The following 12 crystals that contain oxygen are shown with volume per atom and density. The calculations used revPBE and were run in VASP 6.6.1. The mean atomic mass was not calculated with the other values. It is taken from the formula.

```json
[
  {"crystal": "Al2O3", "structure": "R-3", "mean atomic mass (u)": 20.4, "volume per atom (Å³)": 9.3, "density (g/cm³)": 3.62},
  {"crystal": "SrVO3", "structure": "cubic perovskite", "mean atomic mass (u)": 37.3, "volume per atom (Å³)": 11.8, "density (g/cm³)": 5.27},
  {"crystal": "ZnO", "structure": "wurtzite", "mean atomic mass (u)": 40.7, "volume per atom (Å³)": 12.7, "density (g/cm³)": 5.31},
  {"crystal": "CuO", "structure": "C2/c", "mean atomic mass (u)": 39.8, "volume per atom (Å³)": 11.5, "density (g/cm³)": 5.75},
  {"crystal": "SnO2", "structure": "rutile", "mean atomic mass (u)": 50.2, "volume per atom (Å³)": 12.8, "density (g/cm³)": 6.50},
  {"crystal": "HfSiO4", "structure": "I4_1/amd", "mean atomic mass (u)": 45.1, "volume per atom (Å³)": 11.1, "density (g/cm³)": 6.73},
  {"crystal": "CeO2", "structure": "fluorite", "mean atomic mass (u)": 57.4, "volume per atom (Å³)": 13.8, "density (g/cm³)": 6.89},
  {"crystal": "LiTaO3", "structure": "R3c", "mean atomic mass (u)": 47.2, "volume per atom (Å³)": 11.1, "density (g/cm³)": 7.07},
  {"crystal": "HfO2", "structure": "P2_1/c", "mean atomic mass (u)": 70.2, "volume per atom (Å³)": 11.8, "density (g/cm³)": 9.83},
  {"crystal": "HfO2", "structure": "Pca2_1", "mean atomic mass (u)": 70.2, "volume per atom (Å³)": 11.4, "density (g/cm³)": 10.18},
  {"crystal": "HfO2", "structure": "fluorite", "mean atomic mass (u)": 70.2, "volume per atom (Å³)": 11.0, "density (g/cm³)": 10.56},
  {"crystal": "HfO2", "structure": "Pnma", "mean atomic mass (u)": 70.2, "volume per atom (Å³)": 10.2, "density (g/cm³)": 11.42}
]
```

A higher mean atomic mass goes with a higher density in most cases here. One exception is ZnO against CuO. ZnO has the higher mean atomic mass (40.7 u against 39.8 u), but its density is lower: 5.31 g/cm³ against 5.75 g/cm³.

The lower density of ZnO comes from the room its atoms take. Its volume per atom is 12.7 Å³, against 11.5 Å³ for CuO. This outweighs the heavier atoms of ZnO. Density is mean atomic mass divided by volume per atom. The table can be split by whether the crystals contain hafnium. The 5 that do have a mean density of 9.74 g/cm³. The others have a mean of 5.77 g/cm³. At 11.42 g/cm³, the density of HfO2 (Pnma) is the highest here. The density of Al2O3, 3.62 g/cm³, is the lowest.